# Electron affinity and band gap for a set of films with (010) faces

We calculated the electron affinity and band gap of 8 films with (010) faces with r2SCAN. The runs were done in GPAW 26.7.0. The table shows the results.

```
crystal,crystal structure,film,electron affinity (eV),band gap (eV)
CaH2(010),Pnma,7.1 Å,1.093,3.69
HfO2(010),P2_1/c,5.2 Å,1.601,2.41
AlIn2P3(010),Cc,10.5 Å,3.686,1.86
Si2Ge3Sn(010),Imm2,"6.1 Å, H-capped",3.134,1.24
LuScAlN3(010),Imm2,6.8 Å,2.609,1.11
CdSb(010),Pbca,12.4 Å,3.885,0.74
GaIn2SbAs2(010),Imm2,19.3 Å,4.101,0.66
Al3AsPN(010),Imm2,5.5 Å,4.561,0.25
```

The electron affinity and the band gap tend to move in opposite directions. A larger electron affinity mostly goes with a smaller band gap. Compare AlIn2P3(010) and LuScAlN3(010). AlIn2P3(010) has a larger electron affinity, 3.686 eV against 2.609 eV. Yet its band gap is larger, 1.86 eV against 1.11 eV.